# Band gap and electron affinity of films that contain zinc from calculation

The band gap and electron affinity shown in the table for 9 films that contain zinc are not measured but computed, using PBE as implemented in GPAW.

```
crystal          crystal structure                     film  band gap (eV)  electron affinity (eV)
Zn2TeS(11-20)                  R3m                    4.1 Å            2.6                   3.171
ZnCdTeSe(11-20)               P3m1                    4.3 Å            2.4                   3.421
Zn2BeTeS2(010)                Imm2                    3.9 Å            1.9                   2.847
ZnTe(10-10)                      –  11 Å, Te at the surface            1.6                   3.651
Mg2ZnCdO4(110)                P4mm                    4.4 Å            1.4                   3.727
ZnCdHg2S4(010)                  Cm                   10.3 Å            1.1                   4.684
HgZnTe2(11-20)                 R3m                    9.1 Å            1.1                   4.084
ZnPtAs2(11-20)                 R3m                    4.1 Å            0.6                   4.290
CaZn2Sb2(10-11)              P-3m1                   13.8 Å            0.4                   3.637
```

On the whole, the band gap and the electron affinity move in opposite directions: where the band gap is larger, the electron affinity is mostly smaller, with some exceptions. ZnCdHg2S4(010) and CaZn2Sb2(10-11) run against this tendency. ZnCdHg2S4(010) has the larger band gap (1.1 eV against 0.4 eV), while its electron affinity of 4.684 eV is larger than the 3.637 eV of CaZn2Sb2(10-11).